### Results for crystals of space group P-3m1: calculated band gaps

Calculations with HSEsol in VASP provided the band gaps of 9 crystals of space group P-3m1, which are presented in the following table. The geometries were taken from an earlier relaxation with PBEsol. The mean atomic mass requires no calculation of the kind reported here, since it is fixed by the chemical formula.

| crystal | mean atomic mass (u) | band gap (eV) |
|---|---|---|
| Mn2ZnTe3 | 93 | 0.000 |
| BaAg2S2 | 83 | 1.863 |
| AlInCu2O4 | 42 | 2.028 |
| Ge2SnTe3 | 108 | 0.259 |
| AlGaCu2O4 | 36 | 2.854 |
| BaZn2P2 | 66 | 1.114 |
| Sc2InN3 | 41 | 2.082 |
| BaAg2Se2 | 102 | 1.468 |
| GaIn2Cu3O6 | 49 | 1.706 |

With a band gap of 2.854 eV, AlGaCu2O4 stands at the top of the set. Mn2ZnTe3 stands at the bottom, with 0.000 eV. For most pairs of crystals in the table, the one with the larger band gap has the lower mean atomic mass. An exception is BaAg2S2. Its band gap (1.863 eV) is larger than that of BaZn2P2 (1.114 eV), yet its mean atomic mass, 83 u, is higher than the 66 u of BaZn2P2. Crystals that contain oxygen, 3 in number, show a mean band gap of 2.196 eV, while the others show 1.131 eV.